## Shear modulus, maximum zone-centre phonon frequency without LO shift and elastic constant C12 of crystals that contain zinc

The table holds 10 crystals that contain zinc. It lists their shear modulus, maximum zone-centre phonon frequency without LO shift and elastic constant C12. MACE was used to compute these with MACE-MPA-0.

```
crystal     structure  shear modulus (GPa)  max. phonon at Γ, no LO shift (cm⁻¹)  C12 (GPa)
MgZn2HgTe4      P-4m2                 15.7                                 255.7       17.2
ZnSiCl6           R-3                 10.3                                 323.3       11.9
Zn2SeO          P-4m2                 28.0                                 381.0       53.5
ZnBeSi2As4      I-42m                 37.1                                 496.3       58.9
Li2ZnSeO       P4/mmm                 41.5                                 496.8       28.9
Zn5CuO6          P3m1                 33.6                                 509.3      115.0
MgZnCuO3         P3m1                 31.3                                 509.8      100.5
MgZnIn4O8       F-43m                 55.3                                 562.0      102.8
ZnCu2SiO4       P-3m1                 47.9                                 664.8       76.7
TiZn2SiO6          R3                104.5                                 770.1      165.4
```

The maximum zone-centre phonon frequency without LO shift mostly grows with the elastic constant C12. A few crystals may break this pattern. An exception: Zn5CuO6 has an elastic constant C12 of 115.0 GPa, above the 76.7 GPa of ZnCu2SiO4. Its maximum zone-centre phonon frequency without LO shift, 509.3 cm⁻¹, is lower than the 664.8 cm⁻¹ of ZnCu2SiO4. The elastic constant C12 ranges from 11.9 GPa to 165.4 GPa. The low end is ZnSiCl6. The high end is TiZn2SiO6. Among the crystals here, 7 contain oxygen. For these, the elastic constant C12 averages 91.8 GPa. For all others it averages 29.3 GPa.